We list below the density and band gap of 14 crystals of space group R-3c. None of these numbers is measured: all come from PBE calculations run in SIESTA 5.4.2.

| crystal | density (g/cm³) | band gap (eV) |
|---|---|---|
| CaCO3 | 2.629 | 4.983 |
| Cs4PbBr6 | 4.056 | 3.987 |
| LiNO3 | 2.284 | 2.844 |
| LaInO3 | 6.829 | 2.696 |
| Sr4PtO6 | 6.309 | 2.083 |
| Ba4PtO6 | 7.037 | 1.744 |
| Cu5Mo | 9.043 | 0.000 |
| TaCu5 | 10.597 | 0.000 |
| ZnWO3 | 9.059 | 0.000 |
| Cu5W | 10.938 | 0.000 |
| NiAu2Sn3 | 10.370 | 0.000 |
| Zr3N | 6.517 | 0.000 |
| Au2PdSn3 | 10.427 | 0.000 |
| Zr3S | 5.809 | 0.000 |

As a rule of thumb, a higher density goes with a smaller band gap in this table, with some exceptions. One exception: Ba4PtO6 has a higher density than Zr3S (7.037 g/cm³ against 5.809 g/cm³), while its band gap is larger (1.744 eV against 0.000 eV).

Of the crystals in the table, 3 contain copper. Their mean density is 10.193 g/cm³, while that of the others is 6.484 g/cm³. The density ranges from 2.284 g/cm³ for LiNO3 up to 10.938 g/cm³ for Cu5W. As a rule, PBE underestimates band gaps compared with measurement.